Effective hole mass, Poisson's ratio and mean nearest-neighbour distance of selected crystals that contain antimony

The following table summarizes calculated effective hole mass, Poisson's ratio and mean nearest-neighbour distance for 13 crystals that contain antimony. The calculations employed PBE as implemented in GPAW. These results do not show that every crystal considered can be synthesised. Several of the structures are hypothetical.

| crystal | structure | hole mass (mₑ) | Poisson's ratio | mean nearest-neighbour distance (Å) |
|---|---|---|---|---|
| TaFeSb | half-Heusler | 0.96 | 0.281 | 2.5783 |
| Na4Ag2SbAs | Amm2 | 0.41 | 0.267 | 2.8653 |
| Al2InSbAs2 | I-4m2 | 0.11 | 0.261 | 2.5715 |
| K2LiSb | Cmcm | 1.53 | 0.260 | 3.1414 |
| K2Pb2SbP | P3m1 | 0.24 | 0.259 | 3.0564 |
| Al2SbP | P-4m2 | 0.23 | 0.259 | 2.4933 |
| Al4SbAsP2 | P-42m | 0.25 | 0.258 | 2.4585 |
| Al2GaInSb4 | I-42m | 0.07 | 0.257 | 2.7085 |
| Al4SbAsP2 | Cm | 0.25 | 0.257 | 2.4374 |
| Al3SbAs2 | P3m1 | 0.22 | 0.254 | 2.5152 |
| Al2GaSb2As | I-4m2 | 0.10 | 0.250 | 2.6020 |
| AlSb | zinc blende | 0.17 | 0.250 | 2.6926 |
| GaAlSb2 | P-4m2 | 0.08 | 0.243 | 2.6900 |

Of all entries, TaFeSb shows the highest Poisson's ratio, 0.281, whereas the Poisson's ratio of GaAlSb2, 0.243, is the lowest. In general, the effective hole mass is larger where the Poisson's ratio is higher, although the relation is not strict. One departure from the trend concerns Al2InSbAs2 and Al4SbAsP2 (Cm): the Poisson's ratio of Al2InSbAs2 is higher (0.261 versus 0.257), yet its effective hole mass (0.11 mₑ) is smaller than that of Al4SbAsP2 (Cm) (0.25 mₑ). Crystals that contain aluminium, 9 in number, show a mean Poisson's ratio of 0.254, whereas the others show a mean of 0.267.